Computed change in volume per atom and distance to the site's neighbours for point defects in crystals that contain magnesium

For 13 point defects in crystals that contain magnesium, the change in volume per atom and distance to the site's neighbours were calculated with PBE using VASP 6.6.1, and the results are given in the table.

```json
[
  {"crystal": "SrMg2", "crystal structure": "P6_3/mmc", "defect": "25% Zr", "change in volume (%)": -8.7, "mean distance to neighbours (Å)": 3.6313},
  {"crystal": "Mg3ZnN", "crystal structure": "Pm-3m", "defect": "In-doped, cell of 35 atoms", "change in volume (%)": 1.1, "mean distance to neighbours (Å)": 3.0730},
  {"crystal": "MgCdSe2", "crystal structure": "P3m1", "defect": "Sb-doped, cell of 36 atoms", "change in volume (%)": 1.8, "mean distance to neighbours (Å)": 2.8989},
  {"crystal": "Mg2Cd2SeS3", "crystal structure": "Cmmm", "defect": "Br-doped, −1% biaxial strain in the (010) plane, cell of 32 atoms", "change in volume (%)": 0.9, "mean distance to neighbours (Å)": 2.8807},
  {"crystal": "MgCdHg2Se4", "crystal structure": "Pmm2", "defect": "As-doped, cell of 32 atoms", "change in volume (%)": -0.1, "mean distance to neighbours (Å)": 2.6052},
  {"crystal": "MgCd3S4", "crystal structure": "Amm2", "defect": "16.7% In", "change in volume (%)": 2.3, "mean distance to neighbours (Å)": 2.6026},
  {"crystal": "Na6MgO4", "crystal structure": "P6_3mc", "defect": "Cl-doped, cell of 44 atoms", "change in volume (%)": 5.7, "mean distance to neighbours (Å)": 2.5933},
  {"crystal": "MgZn2HgS4", "crystal structure": "P3m1", "defect": "As-doped, cell of 32 atoms", "change in volume (%)": 0.6, "mean distance to neighbours (Å)": 2.5293},
  {"crystal": "MgZnO2", "crystal structure": "P3m1", "defect": "Li-doped, +0.8% biaxial strain in the (0001) plane, cell of 36 atoms", "change in volume (%)": -0.6, "mean distance to neighbours (Å)": 2.0318},
  {"crystal": "Mg2SiGeO6", "crystal structure": "R3", "defect": "Ga-doped, cell of 40 atoms", "change in volume (%)": 0.6, "mean distance to neighbours (Å)": 2.0031},
  {"crystal": "MgZn4O5", "crystal structure": "R3m", "defect": "25% Ga", "change in volume (%)": 2.7, "mean distance to neighbours (Å)": 1.9982},
  {"crystal": "Mg2Zn5O7", "crystal structure": "R3m", "defect": "Ga-doped, cell of 42 atoms", "change in volume (%)": 0.6, "mean distance to neighbours (Å)": 1.9199},
  {"crystal": "MgSiO3", "crystal structure": "Imm2", "defect": "16.7% Al", "change in volume (%)": 1.8, "mean distance to neighbours (Å)": 1.8975}
]
```

The distance to the site's neighbours is largest for SrMg2 with 25% Zr (3.6313 Å) and smallest for MgSiO3 with 16.7% Al (1.8975 Å). A clear correlation between distance to the site's neighbours and change in volume per atom is not found in the present data. Averaged over the 6 crystals that contain oxygen, the distance to the site's neighbours is 2.0740 Å. For the other crystals, the average is 2.8887 Å. The crystals As-doped MgCdHg2Se4 and Cl-doped Na6MgO4 have nearly the same distance to the site's neighbours (2.6052 Å and 2.5933 Å) but clearly different changes in volume per atom (-0.1 % and 5.7 %).